In this example, 8 films that contain oxygen are compared. Their ionisation energy and band gap were calculated with HSE06@PBE, using GPAW 26.7.0. For the relaxation of the crystal structures, which was done before these calculations, PBE had been used.

| crystal | crystal structure | film | ionisation energy (eV) | band gap (eV) |
|---|---|---|---|---|
| LaClO(100) | P4/nmm | 8.3 Å | 7.0 | 6.1 |
| MgBeO2(11-20) | P3m1 | 9.1 Å | 6.7 | 5.1 |
| AlGaO3(0001) | R-3 | 4.5 Å | 7.2 | 4.4 |
| Ba2LaTaO6(010) | C2/m | 6.1 Å | 5.7 | 3.7 |
| ZrHfO4(100) | P2_1 | 15.3 Å | 8.4 | 5.4 |
| Bi2SO2(101) | I4/mmm | 11.1 Å | 5.4 | 2.5 |
| LaBO3(010) | P2_1/m | 5.1 Å | 7.7 | 5.9 |
| ZnO(001) | rock salt | 6.5 Å | 6.6 | 2.3 |

In general, the band gap tends to be larger where the ionisation energy is higher. This is a tendency, not a strict rule. The trend does not hold everywhere. Compared with LaClO(100), ZrHfO4(100) has a higher ionisation energy (8.4 eV against 7.0 eV), but its band gap is smaller (5.4 eV against 6.1 eV). The lowest ionisation energy in this set, 5.4 eV, belongs to Bi2SO2(101), and the highest ionisation energy, 8.4 eV, belongs to ZrHfO4(100).